## Mean nearest-neighbour distance and surface energy of films that contain vanadium

For 6 films that contain vanadium, the mean nearest-neighbour distance and surface energy were calculated with MACE-MPA-0, using MACE, and the results are collected in the following table.

```
crystal,crystal structure,film,mean nearest-neighbour distance (Å),surface energy (J/m²)
Ta2VC3(001),Immm,9.3 Å,2.125,2.7
ZrTiVN3(11-20),P3m1,7.6 Å,2.038,2.0
VSi2(0001),P6_422,6.4 Å,2.475,1.9
HfTa2V2C5(010),Imm2,4.4 Å,2.080,1.9
VMnP(100),P4/nmm,8.7 Å,2.375,1.9
VGe2(11-20),P6_222,4.0 Å,2.526,1.1
```

The surface energy ranges from 1.1 J/m² for VGe2(11-20) to 2.7 J/m² for Ta2VC3(001). As the surface energy increases, the mean nearest-neighbour distance mostly decreases. Not every pair follows this pattern. For Ta2VC3(001) the surface energy is 2.7 J/m² and for ZrTiVN3(11-20) it is 2.0 J/m², so Ta2VC3(001) has the higher surface energy, yet the mean nearest-neighbour distance of Ta2VC3(001), 2.125 Å, is larger than the 2.038 Å of ZrTiVN3(11-20).